Table of surface energy, ionisation energy and minimum direct gap for films that contain boron

The table lists the surface energy, ionisation energy and minimum direct gap of 13 films that contain boron, calculated with r2SCAN in VASP.

```
crystal           crystal structure    film  surface energy (J/m²)  ionisation energy (eV)  minimum direct gap (eV)
SrB6(311)                     Pm-3m   5.0 Å                    2.3                    3.47                      0.3
LaBC(100)                      I4mm   8.0 Å                    0.8                    1.91                      0.8
Al2B3As5(100)                    C2   8.2 Å                    1.5                    4.78                      0.9
InBP2(11-20)                    R3m   7.3 Å                    0.2                    5.17                      1.0
AlB3P2N2(010)                    Cm   6.1 Å                    0.6                    4.98                      1.5
AlInBSb3(010)                    Cm   4.2 Å                    0.4                    5.10                      1.5
BP(110)                 zinc blende  19.2 Å                    2.1                    5.67                      1.7
GaBN2(11-20)                   P3m1   4.3 Å                    1.2                    5.38                      1.9
Al3InBAs5(11-20)                R3m   3.9 Å                    0.5                    5.53                      1.9
AlBPN(11-20)                   P3m1   7.9 Å                    1.4                    5.34                      2.1
TlBS3(010)                   P2_1/c   5.9 Å                    0.1                    4.91                      2.8
BN(110)                 zinc blende  15.3 Å                    3.0                    6.91                      3.7
NaBF4(100)                     Cmcm   6.8 Å                    0.2                    9.93                      9.0
```

Of all entries, NaBF4(100) has the highest ionisation energy (9.93 eV) and LaBC(100) the lowest ionisation energy (1.91 eV). On the whole, the ionisation energy is higher where the minimum direct gap is larger. Compare TlBS3(010) and BP(110): the minimum direct gap of TlBS3(010) is larger (2.8 eV against 1.7 eV), but its ionisation energy is lower (4.91 eV against 5.67 eV).